**Outward shift of the neighbours and defect formation energy across tungsten vacancies**

The table below lists outward shift of the neighbours and defect formation energy for 10 tungsten vacancies. All values were calculated with PBE in the unnamed plane-wave code.

```
crystal,crystal structure,defect,mean outward shift of neighbours (Å),defect formation energy (eV)
WO3,P6/mmm,"W vacancy, cell of 23 atoms",-0.206,16.1
Ta3W4,R3,"W vacancy (site 2 of 2), cell of 34 atoms",-0.057,3.9
Nb2W,P-3m1,"W vacancy, +1% biaxial strain in the (0001) plane, cell of 26 atoms",-0.045,3.8
TaW3Si8,I4/mmm,"W vacancy (site 1 of 2), cell of 23 atoms",-0.031,4.2
Nb2W3,Fmmm,"W vacancy (14-fold site), cell of 34 atoms",-0.026,3.9
WMo3N4,P-3m1,"W vacancy, cell of 31 atoms",0.003,-0.8
WSe2,–,"W vacancy, sheet, cell of 35 atoms",0.009,3.6
WN,wurtzite,"W vacancy, cell of 35 atoms",0.068,1.6
Hf2Nb3WN6,P3m1,"W vacancy, cell of 47 atoms",0.089,-0.9
IrWO4,I4_1md,"W vacancy, cell of 23 atoms",0.230,2.6
```

Crystals with a larger outward shift of the neighbours mostly have a lower defect formation energy. It is a tendency, not a strict rule. The W vacancy in IrWO4 and the W vacancy in WMo3N4 go against this. The W vacancy in IrWO4 has the larger outward shift of the neighbours, 0.230 Å against 0.003 Å. Yet its defect formation energy is higher, 2.6 eV against -0.8 eV. For defect formation energy, the W vacancy in WO3 is at the top with 16.1 eV. The W vacancy in Hf2Nb3WN6 is at the bottom with -0.9 eV. All defects here are neutral, and the energies assume atoms are exchanged with the pure elements.